Computed elastic constant C33, elastic constant C13, mean nearest-neighbour distance and elastic constant C12 of crystals of space group P-6m2

I calculated elastic constant C33, elastic constant C13, mean nearest-neighbour distance and elastic constant C12 for 7 crystals of space group P-6m2 with SevenNet-l3i5, using SevenNet. The results are collected in the table below.

| crystal | C33 (GPa) | C13 (GPa) | mean nearest-neighbour distance (Å) | C12 (GPa) |
|---|---|---|---|---|
| Al2CuAuO4 | 437.0 | 95.7 | 1.938 | 97.2 |
| ScGaIn2O6 | 243.2 | 99.3 | 2.058 | 132.4 |
| Fe5Pd | 312.6 | 110.2 | 2.455 | 143.3 |
| ScZr4AlN2 | 208.0 | 104.0 | 2.483 | 110.2 |
| TaCo6W | 453.5 | 212.4 | 2.493 | 249.5 |
| Co12PdIr3 | 380.2 | 118.8 | 2.501 | 194.6 |
| TiNbCo6 | 331.1 | 163.0 | 2.503 | 184.0 |

Crystals with a larger mean nearest-neighbour distance mostly have a higher elastic constant C13 as well. An exception is ScZr4AlN2: its mean nearest-neighbour distance (2.483 Å) is larger than that of Fe5Pd (2.455 Å), yet its elastic constant C13 (104.0 GPa) is lower than that of Fe5Pd (110.2 GPa). I find the largest mean nearest-neighbour distance for TiNbCo6 (2.503 Å) and the smallest for Al2CuAuO4 (1.938 Å). Although the mean nearest-neighbour distance of TaCo6W (2.493 Å) is close to that of Co12PdIr3 (2.501 Å), their elastic constants C13 differ clearly, at 212.4 GPa and 118.8 GPa.